### Calculated maximum shift of a host atom and outward shift of the neighbours of point defects in crystals that contain tantalum

The following table gives calculated maximum shift of a host atom and outward shift of the neighbours for 11 point defects in crystals that contain tantalum. The calculations used PBEsol as implemented in VASP.

```
crystal     crystal structure                                      defect  max. shift of a host atom (Å)  mean outward shift of neighbours (Å)
Na3TaS4                 P-43m                Ta vacancy, cell of 31 atoms                           0.52                                -0.520
Ta2Nb3P5                P-6m2   P vacancy (site 3 of 3), cell of 29 atoms                           0.04                                -0.009
TiTaAl6                  Cmmm  Al vacancy (site 2 of 3), cell of 31 atoms                           0.15                                -0.046
LiTa2InN4               I-4m2         Ta-on-Li antisite, cell of 32 atoms                           0.14                                -0.021
TaAlO4                   C2/m                Al vacancy, cell of 35 atoms                           0.26                                 0.142
TaNbCN                    R3m         Ta-on-Nb antisite, cell of 28 atoms                           0.02                                -0.019
CaTaO3       cubic perovskite                Ca vacancy, cell of 39 atoms                           0.10                                 0.102
TaWMoN3                  P3m1                 W vacancy, cell of 23 atoms                           0.09                                 0.055
TaAl                   P4/mmm         Al-on-Ta antisite, cell of 32 atoms                           0.06                                -0.014
Ti2TaNbSi8                 Cm  Si vacancy (site 3 of 6), cell of 23 atoms                           0.13                                -0.018
TaWMo2                Heusler         Mo-on-Ta antisite, cell of 32 atoms                           0.02                                -0.020
```

The Al vacancy in TaAlO4 shows the largest outward shift of the neighbours in the table (0.142 Å), while the Ta vacancy in Na3TaS4 shows the smallest outward shift of the neighbours (-0.520 Å). Knowing the outward shift of the neighbours of one of these crystals gives little indication of its maximum shift of a host atom.